The table below summarises the distance to the site's neighbours and change in volume per atom of 12 point defects in crystals that contain bismuth. All values were obtained from MACE-MPA-0+D3(BJ) calculations performed in MACE 0.3.16.

| crystal | crystal structure | defect | mean distance to neighbours (Å) | change in volume (%) |
|---|---|---|---|---|
| Bi2Sb2Te3S3 | R3m | Ge-doped, cell of 30 atoms | 2.844 | −1.2 |
| BiI | C2/m | Si-doped, cell of 24 atoms | 2.777 | −1.7 |
| Cs2AgBiBr6 | Fm-3m | K-doped, cell of 40 atoms | 2.947 | 3.0 |
| BiSb3Te3Se3 | Cm | As-doped, cell of 30 atoms | 2.965 | −0.9 |
| Bi2Te2S | R-3m | I-doped, cell of 35 atoms | 3.223 | 0.8 |
| BiSbTe2S | R3m | Br-doped, cell of 35 atoms | 3.131 | 1.3 |
| Bi2Sb2Te5S | Cm | Mg-doped, cell of 30 atoms | 2.971 | −0.8 |
| PbBi2Sb2Te7 | P3m1 | Mg-doped, cell of 36 atoms | 2.993 | −0.8 |
| InBiO3 | R32 | 25% Zn | 2.191 | −3.2 |
| Bi2Se3 | R-3m | 16.7% Cl | 3.171 | 0.4 |
| Bi2Sb4Te9 | P-1 | Se-doped, cell of 30 atoms | 2.879 | −0.8 |
| BiSbTe2Se | R3m | 14.3% Ge | 2.997 | −0.5 |

On the whole, the data show a positive tendency, with a larger change in volume per atom mostly found alongside a larger distance to the site's neighbours. One exception is BiSbTe2Se with 14.3% Ge relative to K-doped Cs2AgBiBr6. The distance to the site's neighbours is 2.997 Å for BiSbTe2Se with 14.3% Ge and 2.947 Å for K-doped Cs2AgBiBr6, but the change in volume per atom of BiSbTe2Se with 14.3% Ge, −0.5 %, is smaller than the 3.0 % of K-doped Cs2AgBiBr6. The 8 crystals that contain tellurium have a mean distance to the site's neighbours of 3.000 Å, compared with 2.772 Å for the remainder.